Arsenic-doped crystals: substitution energy and maximum gap near the Fermi level

For 14 arsenic-doped crystals, the table gives substitution energy and maximum gap near the Fermi level. Everything in it was computed with PBE in VASP 6.6.1.

| crystal | crystal structure | defect | substitution energy (eV) | max. gap near the Fermi level (eV) |
|---|---|---|---|---|
| Si3Ge | P3m1 | As-doped, −1.5% biaxial strain in the (0001) plane, cell of 36 atoms | 0.511 | 0.3 |
| SiGe | Pmma | As-doped, cell of 32 atoms | 0.466 | 0.3 |
| Cd3SeS2 | P3m1 | As-doped, cell of 36 atoms | 1.930 | 0.4 |
| Cd2SeS | Pm | As-doped, cell of 32 atoms | 2.019 | 0.4 |
| BiSb3Te6 | – | As-doped, sheet, cell of 20 atoms | 0.954 | 0.7 |
| CdS | I-4m2 | As-doped, −0.5% biaxial strain in the (001) plane, cell of 32 atoms | 2.280 | 0.7 |
| ZnCd3SeS3 | Pmm2 | As-doped, cell of 32 atoms | 2.206 | 0.7 |
| ZnSe | wurtzite | As-doped, +2% biaxial strain in the (0001) plane, cell of 36 atoms | 2.005 | 1.0 |
| MgZnSeS | Pmm2 | As-doped, cell of 32 atoms | 2.391 | 1.1 |
| GeS | – | As-doped, sheet, cell of 32 atoms | 1.548 | 1.1 |
| LaCuSeO | P4/nmm | As-doped, cell of 32 atoms | 1.105 | 1.4 |
| NaLaSeO | R3m | As-doped, cell of 52 atoms | 2.783 | 1.5 |
| Li8S3O | Pm-3m | As-doped, cell of 48 atoms | 4.198 | 2.2 |
| SiO2 | P1 | As-doped, cell of 24 atoms | 6.267 | 2.5 |

Taking the 4 crystals that contain oxygen as one group, their mean maximum gap near the Fermi level is 1.9 eV, while the other crystals average 0.7 eV. As a rule, a larger maximum gap near the Fermi level goes along with a higher substitution energy in this table, though it doesn't hold for every pair. As-doped LaCuSeO and As-doped CdS go against it. The maximum gap near the Fermi level of As-doped LaCuSeO is larger than that of As-doped CdS (1.4 eV and 0.7 eV), but the substitution energy of As-doped LaCuSeO is lower: 1.105 eV compared with 2.280 eV.

The defects are neutral, and their energies refer to atoms exchanged with the pure elements.